# Crystals of space group P3m1: calculated mean nearest-neighbour distance and density

The following table gives the mean nearest-neighbour distance and density for 10 crystals of space group P3m1. These values come from PET-MAD-S 1.6+D3(BJ) calculations carried out in UPET. The mean atomic mass is not a calculated result but follows directly from the chemical formula.

| crystal | mean nearest-neighbour distance (Å) | mean atomic mass (u) | density (g/cm³) |
|---|---|---|---|
| Hg2TeS | 2.6213 | 140 | 7.725 |
| CdHgTeS | 2.6106 | 118 | 6.561 |
| WMoTe2Se2 | 2.5993 | 115 | 8.413 |
| Ga7InTe3Se5 | 2.5133 | 86 | 5.270 |
| TiSn3Se6S2 | 2.6283 | 78 | 5.353 |
| WMoSeS3 | 2.4266 | 76 | 6.795 |
| SiGe2Sn | 2.4709 | 73 | 4.880 |
| CsRbTiF6 | 2.1312 | 42 | 4.158 |
| ScAl2Ga3P6 | 2.3737 | 41 | 3.253 |
| Al2InN3 | 1.9328 | 35 | 4.879 |

The mean nearest-neighbour distance spans from 1.9328 Å for Al2InN3 to 2.6283 Å for TiSn3Se6S2. Crystals with a larger mean nearest-neighbour distance tend to have a higher mean atomic mass as well. Compared with CdHgTeS, TiSn3Se6S2 has a larger mean nearest-neighbour distance (2.6283 Å against 2.6106 Å) but a lower mean atomic mass (78 u against 118 u), contrary to the trend. Hg2TeS and TiSn3Se6S2 are close in mean nearest-neighbour distance (2.6213 Å versus 2.6283 Å) but differ clearly in mean atomic mass (140 u versus 78 u).